A comparison of crystals that contain arsenic by longitudinal speed of sound, elastic constant C12 and Poisson's ratio

I used SevenNet with SevenNet-l3i5 to calculate the longitudinal speed of sound, elastic constant C12 and Poisson's ratio for 10 crystals that contain arsenic. The table gives the values I obtained.

```
crystal     structure  longitudinal speed of sound (km/s)  C12 (GPa)  Poisson's ratio
GdAs        rock salt                                 4.0       28.0             0.28
V6AlAs           Pm-3                                 6.0      134.3             0.37
Ga5InAs6         P31m                                 4.2       37.2             0.28
NaTaAs2          R-3m                                 3.1       29.5             0.33
In6SbAs2P3      P-4m2                                 4.0       24.6             0.28
Ca2Sc2As2C      P-6m2                                 5.6       66.3             0.34
MgSnAs2           R3m                                 3.8       38.4             0.36
In4BiAsP2         R3m                                 3.5       28.0             0.30
AlGa4SbAs4      I-4m2                                 4.4       31.6             0.29
GaBSbAs           R3m                                 4.4       42.6             0.31
```

There is a rough trend in the table. The crystals with a higher Poisson's ratio usually also have a higher elastic constant C12. For In4BiAsP2 and Ga5InAs6, the relation is reversed. The Poisson's ratio of In4BiAsP2 is higher (0.30 against 0.28), but its elastic constant C12 is lower (28.0 GPa against 37.2 GPa).